**Computed formation energy and band gap across crystals that contain oxygen**

For this exercise we computed the formation energy and band gap of 9 crystals that contain oxygen with vdW-DF-cx, using SIESTA 5.4.2, and collected the results in the following table.

| crystal | formation energy (eV/atom) | band gap (eV) |
|---|---|---|
| HfO2 (P4_2/nmc) | -3.74 | 4.590 |
| CaH2O2 (P-3m1) | -2.02 | 4.247 |
| BaSrHf2O6 (P4/mmm) | -3.65 | 3.588 |
| BaSrHf2O6 (Cmmm) | -3.68 | 3.551 |
| Ta2O5 (Cmmm) | -2.98 | 2.027 |
| Ba3SeO2 (I4/mmm) | -2.44 | 1.902 |
| CsNbO3 (cubic perovskite) | -2.61 | 1.261 |
| Cu2GeO4 (I4_1/amd) | -0.96 | 0.000 |
| AlAgO2 (P4/mmm) | -1.47 | 0.000 |

The formation energy is highest for Cu2GeO4, at -0.96 eV/atom, and lowest for HfO2, at -3.74 eV/atom. On the whole, the formation energy falls as the band gap rises: where the band gap is larger, the formation energy is usually lower. Not every pair follows the trend. Compare CaH2O2 and Ta2O5: the band gap is 4.247 eV for CaH2O2 and 2.027 eV for Ta2O5, while the formation energy is -2.02 eV/atom and -2.98 eV/atom, so here the formation energy is higher for the crystal whose band gap is larger. If we split the table into the 3 crystals that contain hafnium and the remaining ones, the mean formation energy is -3.69 eV/atom for the first group and -2.08 eV/atom for the second.